## Calculated densities of states near the Fermi level for crystals that contain cobalt

Below, the densities of states near the Fermi level are listed for 12 crystals that contain cobalt. These values were obtained from calculations with TPSS in VASP. The calculations were done on structures that had previously been relaxed with r2SCAN. The mean atomic mass in the table was not calculated but follows from the formula of each crystal.

\begin{tabular}{lrrr}
\hline
crystal & structure & DOS within 0.2 eV of the Fermi level (states/eV per atom) & mean atomic mass (u) \\
\hline
Al4CoCu & P4/mmm & 0.50 & 38.40 \\
Al3Co2 & P-3m1 & 0.78 & 39.76 \\
Ti3Co3Si2Ge & P-6 & 0.75 & 49.91 \\
CoNi2Pd3Si3 & I-4m2 & 0.66 & 64.43 \\
CoNi2Pd3Si3 & P3m1 & 0.42 & 64.43 \\
Co3PtSi2Ge2 & Pm & 0.39 & 71.66 \\
Co4PtGe & P-6m2 & 1.16 & 83.91 \\
Zr3CoPd2Ge3 & Amm2 & 0.70 & 84.81 \\
CoIrAsP & Pmm2 & 0.59 & 89.26 \\
TaCo6W & P4/mmm & 0.92 & 89.80 \\
CoNi2Ir3Si3 & P3m1 & 0.66 & 93.03 \\
Ta3CoPd2Ge3 & Amm2 & 0.73 & 114.72 \\
\hline
\end{tabular}

No clear tendency is found when the density of states near the Fermi level is compared with the mean atomic mass in this set. The density of states near the Fermi level ranges from 0.39 states/eV per atom for Co3PtSi2Ge2 to 1.16 states/eV per atom for Co4PtGe. The 5 crystals that contain silicon have a mean density of states near the Fermi level of 0.58 states/eV per atom, and the others one of 0.77 states/eV per atom.